**Calculated minimum optical phonon frequency, Young's modulus and bulk modulus of crystals that contain phosphorus**

This table gives calculated values, not measured ones: the minimum optical phonon frequency, Young's modulus and bulk modulus of 12 crystals that contain phosphorus, obtained with MACE-MPA-0 in MACE 0.3.16.

| crystal | min. optical phonon at Γ (cm⁻¹) | Young's modulus (GPa) | bulk modulus (GPa) |
|---|---|---|---|
| BiPO5 (Cc) | 49.04 | 61.5 | 36.0 |
| Zn3AsP (Pmm2) | 42.77 | 58.5 | 64.9 |
| Al4Sb2AsP (Ama2) | 61.09 | 82.3 | 66.0 |
| AlIn4As2P3 (Cm) | 51.60 | 72.8 | 66.7 |
| Al2In3P5 (R3m) | 44.16 | 90.9 | 80.1 |
| Al5As2P2N (R3m) | 54.66 | 60.9 | 90.8 |
| VMnPN (Cc) | 65.02 | 121.1 | 125.6 |
| AlB5As2P4 (Cm) | 129.77 | 163.6 | 133.9 |
| BP (wurtzite) | 193.47 | 247.4 | 145.6 |
| Fe4P (Pm-3m) | −153.66 | 157.3 | 148.0 |
| B3SbAsP (Imm2) | 118.42 | 166.0 | 155.4 |
| AlB4PN4 (R3m) | 138.58 | 323.5 | 242.3 |

The table shows a tendency for the Young's modulus to increase along with the bulk modulus. Counter to this tendency, the Young's modulus of Al5As2P2N (60.9 GPa) is lower than that of Al4Sb2AsP (82.3 GPa), even though the bulk modulus of Al5As2P2N is higher (90.8 GPa vs 66.0 GPa). For the 4 crystals that contain boron, the mean Young's modulus comes to 225.1 GPa. The remaining crystals average 88.2 GPa. Where the table shows a negative phonon frequency, the calculation has produced an imaginary frequency. This tells us that the structure is unstable in its present form.